Mean nearest-neighbour distance, interlayer binding energy and layer spacing in a set of sheets that contain selenium

This table covers 14 sheets that contain selenium. For each crystal it gives the mean nearest-neighbour distance, interlayer binding energy and layer spacing. The values come from calculations with SevenNet-l3i5+D3(BJ), run in SevenNet.

<table>
<tr><th>crystal</th><th>form</th><th>mean nearest-neighbour distance (Å)</th><th>binding energy of the two layers (J/m²)</th><th>layer spacing (Å)</th></tr>
<tr><td>BiSbTe2Se</td><td>parallel, Te over Te</td><td>3.01</td><td>0.2114</td><td>11.15</td></tr>
<tr><td>Sb2Te2Se</td><td>parallel, Te over Te</td><td>2.95</td><td>0.4429</td><td>9.66</td></tr>
<tr><td>Bi2TeSe2</td><td>turned 180°, Se over Se</td><td>2.94</td><td>0.2142</td><td>10.96</td></tr>
<tr><td>Sb2TeSe2</td><td>turned 180°, Se over Sb</td><td>2.91</td><td>0.4036</td><td>9.73</td></tr>
<tr><td>Bi2Se3</td><td>parallel, Se over a deeper Se</td><td>2.90</td><td>0.3846</td><td>9.54</td></tr>
<tr><td>BiSbSe3</td><td>parallel, Se over a deeper Se</td><td>2.86</td><td>0.3974</td><td>9.35</td></tr>
<tr><td>In2TeSe</td><td>turned 180°, Se over Te</td><td>2.76</td><td>0.1616</td><td>9.53</td></tr>
<tr><td>HfSe2</td><td>parallel, Se over a deeper Se</td><td>2.67</td><td>0.3991</td><td>6.16</td></tr>
<tr><td>MoTeSe</td><td>parallel, Se over a hollow</td><td>2.60</td><td>0.5853</td><td>6.58</td></tr>
<tr><td>MoSe2</td><td>turned 180°, Se over Se</td><td>2.53</td><td>0.4262</td><td>6.71</td></tr>
<tr><td>GeSeS</td><td>turned 180°, Se over Se</td><td>2.48</td><td>0.3402</td><td>5.71</td></tr>
<tr><td>MoSeS</td><td>parallel, S over Mo</td><td>2.45</td><td>0.5116</td><td>6.10</td></tr>
<tr><td>Ga2SeS</td><td>parallel, Se over Ga</td><td>2.41</td><td>0.2963</td><td>7.85</td></tr>
<tr><td>Al2SeS</td><td>parallel, Se over S</td><td>2.39</td><td>0.1458</td><td>8.53</td></tr>
</table>

No crystal in the table has a mean nearest-neighbour distance above that of BiSbTe2Se, which is 3.01 Å. None has a mean nearest-neighbour distance below that of Al2SeS, which is 2.39 Å. Crystals with a larger layer spacing mostly have a larger mean nearest-neighbour distance as well. Al2SeS and HfSe2 form an exception. Al2SeS has the larger layer spacing of the two, with 8.53 Å against 6.16 Å. Its mean nearest-neighbour distance, however, is smaller, with 2.39 Å against 2.67 Å. The tendency also fails for Ga2SeS and MoTeSe. Here Ga2SeS has a larger layer spacing (7.85 Å versus 6.58 Å). Its mean nearest-neighbour distance, however, is smaller (2.41 Å versus 2.60 Å).